## Calculated bulk modulus and elastic constant C11 of crystals that contain aluminium

I calculated the bulk modulus and elastic constant C11 of 11 crystals that contain aluminium with PBE+D3(BJ), using the unnamed plane-wave code, and collected the results in the table below. The mean atomic mass is not a result of the calculations. It follows directly from each formula.

```
crystal              bulk modulus (GPa)  C11 (GPa)  mean atomic mass (u)
AlGaTe2 (P3m1)                       26      72.98                 87.98
Al2TeSe (P-6m2)                      28      80.41                 65.13
AlSbTeSe2 (R3m)                      38      81.15                 86.86
Al2TeSe (R3m)                        28      81.35                 65.13
Al4Te2SeS (P3m1)                     29      83.63                 59.27
Al4TeSe2S (P3m1)                     30      90.18                 53.19
Al4TeSeS2 (P3m1)                     31      94.82                 47.33
Al4Se3S (P3m1)                       32      96.76                 47.11
Al8Se5S3 (P3m1)                      32      99.40                 44.18
Al4B4AsP3N4 (P-6m2)                  83     433.65                 23.44
AlBPN (P-6m2)                        84     442.98                 20.69
```

The elastic constant C11 ranges from 72.98 GPa for AlGaTe2 up to 442.98 GPa for AlBPN. I see a tendency for crystals with a higher mean atomic mass to have a lower elastic constant C11, with some exceptions. This does not hold for AlSbTeSe2 and Al2TeSe (P-6m2): AlSbTeSe2 has the higher mean atomic mass of the two, 86.86 u against 65.13 u, and still the higher elastic constant C11, 81.15 GPa against 80.41 GPa.